# Electron affinity, ionisation energy, band gap and surface energy of films with (110) faces

Calculations with PBEsol in Quantum ESPRESSO provide the electron affinity, ionisation energy, band gap and surface energy of the 9 films with (110) faces shown in the table below.

| crystal | crystal structure | film | electron affinity (eV) | ionisation energy (eV) | band gap (eV) | surface energy (J/m²) |
|---|---|---|---|---|---|---|
| HgTe(110) | zinc blende | 11.5 Å | 4.454 | 4.8 | 0.36 | 0.187 |
| YN(110) | rock salt | 10.3 Å | 2.418 | 2.9 | 0.46 | 2.294 |
| Y2ScInN4(110) | P4mm | 9.5 Å | 2.449 | 3.5 | 1.08 | 0.984 |
| Sc4GaN5(110) | C2/m | 5.9 Å | 2.406 | 3.5 | 1.09 | 2.677 |
| LiInO2(110) | I4_1/amd | 4.6 Å | 3.887 | 5.0 | 1.14 | 1.596 |
| In2Se3(110) | Imm2 | 7.7 Å | 4.480 | 5.9 | 1.44 | 0.380 |
| Ba2LiReO6(110) | Fm-3m | 5.7 Å | 3.237 | 5.4 | 2.18 | 0.616 |
| Ta2O5(110) | Cmmm | 3.7 Å | 3.916 | 6.8 | 2.89 | 0.637 |
| SiO2(110) | rutile | 11.8 Å | 4.044 | 8.0 | 3.94 | 1.310 |

At the extremes of the table are In2Se3(110), whose electron affinity of 4.480 eV is the largest electron affinity listed, and Sc4GaN5(110), whose electron affinity of 2.406 eV is the smallest electron affinity. The table shows a broad inverse tendency: where the electron affinity is larger, the surface energy is usually lower.

SiO2(110) departs from this tendency. Its electron affinity is larger than that of Ba2LiReO6(110) (4.044 eV against 3.237 eV), yet its surface energy is higher (1.310 J/m² against 0.616 J/m²). Another such case is that of LiInO2(110) and Y2ScInN4(110). The electron affinity of LiInO2(110), 3.887 eV, is larger than that of Y2ScInN4(110), 2.449 eV, whereas the surface energy of LiInO2(110) (1.596 J/m²) is higher than that of Y2ScInN4(110) (0.984 J/m²). A similar electron affinity does not guarantee a similar surface energy: YN(110) and Y2ScInN4(110), at 2.418 eV and 2.449 eV, have a surface energy of 2.294 J/m² and 0.984 J/m² respectively.